Crystals that contain vanadium: density of states near the Fermi level and degree of spin polarisation near the Fermi level

For 8 crystals that contain vanadium, density of states near the Fermi level and degree of spin polarisation near the Fermi level were calculated with WC using Quantum ESPRESSO. The results are given below. All structures were first relaxed with PBE and then used as input.

```
crystal          DOS within 0.2 eV of the Fermi level (states/eV per atom)  degree of spin polarisation (%)
TaVSe4 (Cmmm)                                                        0.710                               70
VWN2 (P4/mmm)                                                        0.719                               22
V6CoCu (P-6m2)                                                       1.530                                3
VO2 (P4_2/mnm)                                                       0.516                               93
Li2VTe2 (P-4m2)                                                      0.518                              100
VAlBi (P3_112)                                                       0.638                               31
VO2 (rutile)                                                         0.513                               93
TaV2MoO6 (R3)                                                        0.419                               76
```

The highest density of states near the Fermi level in the table belongs to V6CoCu (1.530 states/eV per atom), the lowest to TaV2MoO6 (0.419 states/eV per atom). Where the degree of spin polarisation near the Fermi level is higher, the density of states near the Fermi level is usually lower. Compared with TaV2MoO6, Li2VTe2 has a higher degree of spin polarisation near the Fermi level (100 % against 76 %) but a higher density of states near the Fermi level (0.518 states/eV per atom against 0.419 states/eV per atom), contrary to the tendency. Of the crystals listed, 3 contain oxygen. Their mean density of states near the Fermi level is 0.483 states/eV per atom, against 0.823 states/eV per atom for the others.